# Calculated density of states near the Fermi level and mean nearest-neighbour distance of films that contain arsenic

Using VASP with PBEsol, the density of states near the Fermi level and mean nearest-neighbour distance were calculated for 12 films that contain arsenic, and the table below gives the values.

| crystal | crystal structure | film | DOS within 0.2 eV of the Fermi level (states/eV per atom) | mean nearest-neighbour distance (Å) |
|---|---|---|---|---|
| Fe2As(001) | P4/nmm | 11.6 Å | 0.861 | 2.385 |
| Ru2AsP(100) | Pmn2_1 | 6.4 Å | 0.844 | 2.315 |
| NbMoAs2(11-20) | P-6m2 | 7.9 Å | 0.797 | 2.513 |
| MoAs2(100) | C2/m | 7.9 Å | 0.648 | 2.550 |
| Co2Ni3As10(001) | – | 9 Å, Co at the surface | 0.561 | 2.263 |
| AlB2As3(001) | – | 8 Å, B at the surface | 0.546 | 2.303 |
| AlInAs2(10-10) | P-3m1 | 10.0 Å | 0.478 | 2.636 |
| In2SbAs(100) | – | 12 Å, As at the surface | 0.447 | 2.890 |
| SnAs(110) | – | 12 Å, Sn at the surface | 0.440 | 2.750 |
| In5Sb3As2(100) | – | 14 Å, As at the surface | 0.435 | 2.855 |
| Ga5Sb3As2(100) | – | 14 Å, As at the surface | 0.361 | 2.665 |
| YScAs2(110) | P4/mmm | 11.2 Å | 0.092 | 2.746 |

In most cases, a crystal with a higher density of states near the Fermi level has a smaller mean nearest-neighbour distance. For Fe2As(001) and Co2Ni3As10(001) the tendency does not hold. With 0.861 states/eV per atom, the density of states near the Fermi level of Fe2As(001) is higher than the 0.561 states/eV per atom of Co2Ni3As10(001), yet its mean nearest-neighbour distance, 2.385 Å, is larger than 2.263 Å. Further, the mean nearest-neighbour distance of NbMoAs2(11-20) (2.513 Å) is larger than that of AlB2As3(001) (2.303 Å), even though NbMoAs2(11-20) has the higher density of states near the Fermi level of the two, with 0.797 states/eV per atom against 0.546 states/eV per atom. With 0.861 states/eV per atom, Fe2As(001) shows the highest density of states near the Fermi level of the set, whereas YScAs2(110), at 0.092 states/eV per atom, shows the lowest density of states near the Fermi level.